## Computed density of states near the Fermi level and defect formation energy for a set of point defects in crystals that contain copper

This table summarises the density of states near the Fermi level and defect formation energy of 18 point defects in crystals that contain copper. Each value comes from an r2SCAN calculation run in GPAW.

| crystal | crystal structure | defect | DOS within 0.4 eV of the Fermi level (states/eV per atom) | defect formation energy (eV) |
|---|---|---|---|---|
| Al3CuAg | P3m1 | Al vacancy (12-fold site), cell of 29 atoms | 0.26 | 0.0 |
| Al7Cu | C2/m | Cu-on-Al antisite (site 2 of 4), cell of 32 atoms | 0.35 | 0.0 |
| Cu3Au | Cu3Au type | Cu-on-Au antisite, cell of 32 atoms | 0.29 | 0.1 |
| Ga2Cu | P4/mmm | Cu-on-Ga antisite, cell of 24 atoms | 0.27 | 0.1 |
| Cu3Sn | P6_3/mmc | Cu-on-Sn antisite, cell of 24 atoms | 0.28 | 0.4 |
| Al4CuPt | I422 | Cu-on-Al antisite, cell of 24 atoms | 0.34 | 0.7 |
| Cu | fcc | Cu vacancy, cell of 26 atoms | 0.26 | 1.0 |
| Al8CuPtW2 | P4/mmm | Pt-on-Al antisite, cell of 24 atoms | 0.32 | 1.1 |
| Cu7Ir | P4/mmm | Ir vacancy, cell of 31 atoms | 0.47 | 1.1 |
| SrCuSb | P6_3/mmc | Sb-on-Cu antisite, cell of 24 atoms | 0.15 | 1.2 |
| MgCu2 | cubic Laves | Mg vacancy, cell of 23 atoms | 0.35 | 1.6 |
| Al5Ni4Cu | P4/m | Al-on-Ni antisite, cell of 30 atoms | 0.27 | 1.8 |
| GaCuS2 | P4/mmm | S-on-Cu antisite, cell of 32 atoms | 0.31 | 2.0 |
| CuS | P6_3/mmc | S vacancy (4-fold site), cell of 35 atoms | 0.47 | 2.0 |
| Cu3SbS4 | I-42m | Cu-on-S antisite, cell of 32 atoms | 0.26 | 2.1 |
| NaCu4S4 | P-3m1 | S-on-Cu antisite (3-fold site), cell of 36 atoms | 0.23 | 2.3 |
| Hf2Cu | I4/mmm | Hf-on-Cu antisite, cell of 27 atoms | 0.76 | 2.4 |
| CaCuP | P6_3/mmc | Cu-on-P antisite, cell of 24 atoms | 0.22 | 3.5 |

Within this set, knowing the density of states near the Fermi level of a crystal says little about its defect formation energy. At 0.76 states/eV per atom, the density of states near the Fermi level of the Hf-on-Cu antisite in Hf2Cu is the highest in the set. At the other end, the Sb-on-Cu antisite in SrCuSb has a density of states near the Fermi level of 0.15 states/eV per atom.